## Films that contain cadmium: electron affinity, ionisation energy and minimum direct gap

In this table, 17 films that contain cadmium appear with their electron affinity, ionisation energy and minimum direct gap. None of the numbers were measured. All were calculated with LDA in VASP. All structures were first relaxed with PBEsol, and these relaxed structures were used here.

| crystal | crystal structure | film | electron affinity (eV) | ionisation energy (eV) | minimum direct gap (eV) |
|---|---|---|---|---|---|
| Na2CdSnTe4(100) | I-42m | 12.3 Å | 4.94 | 5.7 | 0.7 |
| CdSe(10-10) | wurtzite | 14.9 Å | 4.95 | 5.9 | 0.9 |
| CdSnO3(0001) | R-3 | 20.0 Å | 5.40 | 6.8 | 1.4 |
| ZnCd2SeS2(100) | I-4m2 | 4.1 Å | 3.98 | 5.8 | 1.9 |
| Cd5Te4Se(010) | R3m | 4.5 Å | 3.75 | 5.6 | 1.9 |
| CdO(10-10) | wurtzite | 15.7 Å | 5.84 | 6.0 | 0.2 |
| CdHgTeSe(11-20) | P3m1 | 4.5 Å | 4.01 | 5.7 | 1.7 |
| CdGeAs2(110) | I-42d | 4.2 Å | 4.61 | 5.5 | 0.9 |
| ZnBe2CdTe3Se(010) | Cm | 10.3 Å | 3.80 | 5.7 | 2.0 |
| CdSnTeSe(11-20) | R3m | 8.5 Å | 4.14 | 4.7 | 1.0 |
| CdTe(10-10) | wurtzite | 15.9 Å | 4.38 | 5.4 | 1.0 |
| CdCN2(110) | I-42d | 3.4 Å | 3.27 | 5.8 | 3.1 |
| Cd2SnO4(010) | Pbam | 5.0 Å | 5.14 | 6.0 | 0.9 |
| SrCdSnH2(11-20) | P3m1 | 7.1 Å | 3.95 | 4.6 | 0.7 |
| CdPbF4(001) | – | 8 Å, Cd at the surface | 4.06 | 7.6 | 3.9 |
| SrCdF4(11-20) | R-3m | 7.9 Å | 3.09 | 7.0 | 4.2 |
| Cd5Se2S3(11-20) | R3m | 8.4 Å | 4.63 | 6.1 | 1.4 |

Crystals with a larger minimum direct gap mostly have a smaller electron affinity, though not every pair follows this. Against this tendency, CdSnO3(0001) has a larger minimum direct gap than SrCdSnH2(11-20) (1.4 eV against 0.7 eV) but a larger electron affinity (5.40 eV against 3.95 eV). Of all entries, SrCdF4(11-20) has the largest minimum direct gap (4.2 eV) and CdO(10-10) the smallest (0.2 eV).